Here we collect 12 crystals of three elements together with their volume per atom and transverse speed of sound. Every value was calculated with r2SCAN, using GPAW 26.7.0.

| crystal | volume per atom (Å³) | transverse speed of sound (km/s) |
|---|---|---|
| HgCdTe2 (P3m1) | 35.292 | 1.4 |
| BaSrPb4 (P2/m) | 36.575 | 1.5 |
| CsNa2Sb (Heusler) | 32.861 | 1.5 |
| AgInTe2 (P-4m2) | 33.819 | 1.6 |
| GaAgSe2 (I-42d) | 24.942 | 1.7 |
| ZnCd2Te3 (I-4m2) | 32.720 | 1.7 |
| Cd2SeS (Pmn2_1) | 26.955 | 1.8 |
| YPtBi (half-Heusler) | 25.087 | 2.1 |
| CdGeAs2 (I-42d) | 25.206 | 2.4 |
| Ca2LiIn (Heusler) | 28.712 | 2.7 |
| Ca2LiGa (Heusler) | 26.287 | 3.1 |
| LiGaSi (half-Heusler) | 17.009 | 3.9 |

As a rule of thumb, a higher transverse speed of sound goes with a smaller volume per atom in this table, with some exceptions. Ca2LiIn and GaAgSe2 go against this. Although Ca2LiIn has the higher transverse speed of sound of the two (2.7 km/s and 1.7 km/s), its volume per atom of 28.712 Å³ is larger than the 24.942 Å³ of GaAgSe2. Of all the crystals in the table, LiGaSi has the highest transverse speed of sound, 3.9 km/s, and HgCdTe2 the lowest, 1.4 km/s. Of the crystals in the table, 3 contain lithium. Their mean transverse speed of sound is 3.2 km/s, while that of the others is 1.7 km/s.